## Calculated values of formation energy, effective electron mass and Debye temperature for crystals that contain hydrogen

This table collects calculated values of formation energy, effective electron mass and Debye temperature for 7 crystals that contain hydrogen. The calculations used PBE as implemented in SIESTA 5.4.2.

| crystal | structure | formation energy (eV/atom) | electron mass (mₑ) | elastic Debye temperature (K) |
|---|---|---|---|---|
| K4HBr3 | Pm-3m | -1.54 | 0.828 | 183 |
| K4H3Br | Pm-3m | -0.67 | 0.504 | 247 |
| Li2PtH4 | I4/mmm | -0.47 | 0.369 | 273 |
| LiH | rock salt | -0.47 | 0.293 | 1183 |
| RbK3H4 | Pm-3m | -0.31 | 0.481 | 273 |
| Na3LiH4 | Pm-3m | -0.27 | 0.648 | 582 |
| NaLiSiH6 | F-43m | -0.14 | 0.473 | 621 |

Crystals with a higher Debye temperature tend to have a higher formation energy as well. Compare LiH with Na3LiH4. The Debye temperature is 1183 K for LiH and 582 K for Na3LiH4. The formation energy, however, is -0.47 eV/atom for LiH and -0.27 eV/atom for Na3LiH4, so it is lower for LiH.